Density and minimum optical phonon frequency for a set of crystals that contain aluminium: calculated values

Calculations with PET-OMAD-S in UPET 0.3.1 were carried out for 14 crystals that contain aluminium. The table gives the resulting density and minimum optical phonon frequency. The mean atomic mass listed in the table is not a result of the calculations but follows directly from the chemical formula.

| crystal | structure | mean atomic mass (u) | density (g/cm³) | min. optical phonon at Γ (cm⁻¹) |
|---|---|---|---|---|
| GaAlN2 | I-42d | 31.2 | 4.7 | 207 |
| AlNi | P2_13 | 42.8 | 5.9 | 160 |
| NbAl5 | P6_322 | 38.0 | 4.0 | 151 |
| Ga3AlN4 | P-4m2 | 36.5 | 5.4 | 144 |
| AlRh2Mo | P4/mmm | 82.2 | 10.0 | 140 |
| Al2GaAsP2 | I-4m2 | 43.4 | 3.4 | 88 |
| Ta2Al5Cu | P4/mmm | 70.0 | 7.6 | 71 |
| Al4SbAsP2 | Pmm2 | 45.8 | 3.3 | 70 |
| Al8Cu4AgIr3 | Cm | 72.2 | 8.2 | 42 |
| AlInBi2 | R3m | 139.9 | 6.7 | 30 |
| Mg2AlAuTe4 | I-42m | 97.9 | 5.2 | 23 |
| Al2In | P-3m1 | 56.3 | 4.8 | 13 |
| Al2Ga3Sb4N | Imm2 | 76.4 | 5.3 | −52 |
| Al3CuPtIr | Pmmm | 88.6 | 9.2 | −63 |

At the two ends of the range in minimum optical phonon frequency are Al3CuPtIr, with −63 cm⁻¹, and GaAlN2, with 207 cm⁻¹. As a rule, the crystals whose mean atomic mass is higher are those whose minimum optical phonon frequency is lower. The tendency is not without exceptions. Not every pair follows the trend, however. AlRh2Mo has a higher mean atomic mass than Al2In, with 82.2 u compared with 56.3 u, but its minimum optical phonon frequency of 140 cm⁻¹ is higher than the 13 cm⁻¹ of Al2In. The tendency likewise fails for AlInBi2 relative to Al2Ga3Sb4N. With values of 139.9 u and 76.4 u, the mean atomic mass of AlInBi2 is higher, whereas its minimum optical phonon frequency (30 cm⁻¹) is higher than that of Al2Ga3Sb4N (−52 cm⁻¹). Negative entries in the phonon frequency table represent imaginary frequencies. Their presence means the structure is not stable in the form considered.